## Calculated net spin moments per atom of crystals of three elements

SIESTA 5.4.2 calculations with vdW-DF-cx supplied the net spin moments per atom of the 12 crystals of three elements tabulated below. The mean atomic mass is not a calculated result. It follows from the chemical formula.

| crystal | net moment per atom (μB) | mean atomic mass (u) |
|---|---|---|
| MgCoO2 (P3m1) | 0.75 | 28.81 |
| MgCoF4 (Cmmm) | 0.50 | 26.54 |
| TiCo2Sn (Heusler) | 0.43 | 71.11 |
| CsNiCl3 (P6_3/mmc) | 0.40 | 59.59 |
| SrVAs2 (P2_1/c) | 0.25 | 72.10 |
| AgRu3Si2 (P6/mmm) | 0.24 | 77.88 |
| K2IrF6 (P-3m1) | 0.11 | 42.71 |
| Cu2SiO4 (I4_1/amd) | 0.00 | 31.31 |
| La2NiO4 (I4/mmm) | 0.00 | 57.22 |
| CrRuO3 (R3c) | 0.00 | 40.21 |
| InCoNi (P3m1) | 0.00 | 77.48 |
| TiIn3O6 (R3) | 0.00 | 48.83 |

The net spin moment per atom gives little guide to the mean atomic mass here. The 4 crystals that contain cobalt have a mean net spin moment per atom of 0.42 μB. The others average 0.12 μB.